**Surface energy, mean nearest-neighbour distance and maximum atomic spin moment of films with (110) faces that contain iron**

Let's look at 13 films with (110) faces that contain iron. We use GPAW 26.7.0 with PBEsol to calculate their surface energy, mean nearest-neighbour distance and maximum atomic spin moment, and the table sums them up.

\begin{tabular}{lrrrrr}
\hline
crystal & crystal structure & film & surface energy (J/m²) & mean nearest-neighbour distance (Å) & max. spin moment of an atom (μB) \\
\hline
FeCoB(110) & Fmmm & 3.5 Å & 3.0 & 1.965 & 2.47 \\
Fe(110) & bcc & 13.8 Å & 2.9 & 2.420 & 2.44 \\
FeNi(110) & P4/mmm & 10.5 Å & 2.8 & 2.454 & 2.88 \\
FeNiB(110) & Fmmm & 3.6 Å & 2.7 & 1.968 & 2.54 \\
Fe3Si(110) & Fm-3m & 5.9 Å & 2.6 & 2.391 & 2.54 \\
FePt(110) & P4/mmm & 7.6 Å & 2.6 & 2.619 & 3.04 \\
GaFe2Co3(110) & P4/mmm & 8.0 Å & 2.3 & 2.383 & 2.82 \\
Fe2CoNi(110) & P4/mmm & 8.1 Å & 2.2 & 2.384 & 2.87 \\
AlFe(110) & CsCl type & 4.0 Å & 2.0 & 2.536 & 2.07 \\
AlFeCoNi(110) & P4mm & 8.1 Å & 2.0 & 2.389 & 2.82 \\
MnFeNiPd(110) & Pmm2 & 4.3 Å & 1.9 & 2.408 & 3.67 \\
InFeCo2(110) & Heusler & 4.2 Å & 1.7 & 2.416 & 2.61 \\
TiFeSb(110) & half-Heusler & 10.4 Å & 1.7 & 2.444 & 1.64 \\
\hline
\end{tabular}

Knowing the surface energy of a crystal here tells us little about its maximum atomic spin moment. We get a mean maximum atomic spin moment of 2.96 μB for the 5 crystals that contain nickel and 2.45 μB for all the others. Of all these crystals, TiFeSb(110) shows the smallest maximum atomic spin moment at 1.64 μB, while MnFeNiPd(110) reaches 3.67 μB, the largest maximum atomic spin moment here.